The table below lists the transverse speed of sound, elastic constant C11 and volume per atom of 16 crystals that contain zinc. I calculate all values with SevenNet-0 in SevenNet 0.13.0.

\begin{tabular}{lrrrr}
\hline
crystal & structure & transverse speed of sound (km/s) & C11 (GPa) & volume per atom (Å³) \\
\hline
ZnAl2O4 & spinel & 4.49 & 261.15 & 9.766 \\
ZnSiN2 & P-6m2 & 3.19 & 209.63 & 10.315 \\
MgHfZnSnO6 & R3 & 3.27 & 273.28 & 11.737 \\
ZnSnO3 & R3c & 3.15 & 281.45 & 11.750 \\
MgHf2ZnO6 & R3 & 2.69 & 265.17 & 11.786 \\
MgZn5O6 & R3 & 2.85 & 186.56 & 12.381 \\
ZnCrAlFe & P4mm & 2.38 & 127.64 & 12.784 \\
ZnSnBi2O6 & R3 & 1.81 & 165.20 & 13.995 \\
VZn3 & Cu3Au type & 2.30 & 148.71 & 14.084 \\
K2ZnH4 & I4/mmm & 2.51 & 49.09 & 14.561 \\
Ca2ZnO3 & P-6m2 & 2.99 & 117.61 & 15.142 \\
ZnAgAsO4 & I-4 & 1.88 & 77.37 & 15.583 \\
ZrZn3 & Cu3Au type & 2.30 & 138.57 & 16.839 \\
ZnSe & wurtzite & 2.12 & 88.97 & 23.700 \\
ZnAg2PbS4 & I-42m & 1.15 & 62.75 & 24.339 \\
MgZnTe2 & P4/mmm & 2.03 & 90.42 & 25.494 \\
\hline
\end{tabular}

- ZnAg2PbS4 has the lowest transverse speed of sound, 1.15 km/s, and ZnAl2O4 the highest, 4.49 km/s.
- On the whole, the volume per atom falls as the transverse speed of sound rises: where the transverse speed of sound is higher, the volume per atom tends to be smaller.
- ZrZn3 and ZnSnBi2O6 go against this: ZrZn3 has the higher transverse speed of sound (2.30 km/s against 1.81 km/s), yet its volume per atom is larger, 16.839 Å³ against 13.995 Å³.
- Ca2ZnO3 and ZnCrAlFe break the trend too: Ca2ZnO3 has the higher transverse speed of sound (2.99 km/s against 2.38 km/s), yet its volume per atom of 15.142 Å³ is larger than the 12.784 Å³ of ZnCrAlFe.